Crystals that contain zirconium and their calculated mean nearest-neighbour distance and formation energy

Gathered in the table are 15 crystals that contain zirconium, together with their mean nearest-neighbour distance and formation energy as calculated with SevenNet 0.13.0 using SevenNet-l3i5.

| crystal | mean nearest-neighbour distance (Å) | formation energy (eV/atom) |
|---|---|---|
| ZrSeS (P2_13) | 2.7562 | -1.16 |
| Zr2Ta2ReW (C2/m) | 2.8647 | -0.20 |
| SrZrTiSnO6 (F-43m) | 2.1627 | -2.70 |
| ZrTaMo (Cmmm) | 2.7498 | 0.11 |
| Zr10AlSnPb6 (P-31m) | 2.9514 | -0.35 |
| SrZrTi2O6 (P4/mmm) | 2.0810 | -2.77 |
| ZrHf3O8 (Cmmm) | 2.1991 | -3.42 |
| ZrHf2TiS8 (I-4) | 2.4712 | -1.26 |
| ZrHf3S8 (Cmmm) | 2.6520 | -1.31 |
| Zr4Ni7Ge6 (Im-3m) | 2.5194 | -0.69 |
| Ba3ZrHfSnO9 (Amm2) | 2.2681 | -2.94 |
| Sr2ZrTiO6 (Pmm2) | 2.1266 | -3.15 |
| Zr2HfSiO8 (Pmm2) | 1.9967 | -2.89 |
| Ba3Zr2Te7 (I4/mmm) | 3.0102 | -1.25 |
| ZrHf2TiO8 (P-4m2) | 2.0312 | -3.27 |

- The data suggest that the mean nearest-neighbour distance is generally larger in crystals whose formation energy is higher.
- One pair that goes against it is ZrTaMo and Ba3Zr2Te7. Although ZrTaMo has the higher formation energy, 0.11 eV/atom compared with -1.25 eV/atom, its mean nearest-neighbour distance of 2.7498 Å is smaller than the 3.0102 Å of Ba3Zr2Te7.
- The highest formation energy in the set belongs to ZrTaMo (0.11 eV/atom), and the lowest to ZrHf3O8 (-3.42 eV/atom).
- Although the formation energies of ZrHf2TiS8 (-1.26 eV/atom) and Ba3Zr2Te7 (-1.25 eV/atom) are almost equal, their mean nearest-neighbour distances differ markedly, at 2.4712 Å and 3.0102 Å.